## Computed net spin moment per atom and volume per atom of crystals that contain oxygen

The following table holds the net spin moment per atom and volume per atom of 7 crystals that contain oxygen. Each value was obtained from a PBE calculation in the unnamed plane-wave code.

```
crystal,structure,net moment per atom (μB),volume per atom (Å³)
TiVO4,I4_1md,0.167,10.38
LiLa2RuO6,P2_1/c,0.300,12.64
Nd2Hf2O7,Fd-3m,0.545,13.92
GaFeAs2O6,R3m,0.500,13.40
FeSb2O4,P4_2/mbc,0.571,16.10
La2ScTiO6,I4/m,0.091,12.90
HfNbV2O8,P2,0.250,12.50
```

Where the net spin moment per atom is larger, the volume per atom is usually larger too. HfNbV2O8 and La2ScTiO6 form an exception. The net spin moment per atom of HfNbV2O8 (0.250 μB) is larger than that of La2ScTiO6 (0.091 μB). Even so, the volume per atom of HfNbV2O8 (12.50 Å³) is smaller than that of La2ScTiO6 (12.90 Å³). At 0.571 μB, the net spin moment per atom of FeSb2O4 is the largest in the table. At the other end stands La2ScTiO6, with 0.091 μB. Measured volumes are usually slightly smaller than those from PBE. Measured densities are correspondingly slightly higher.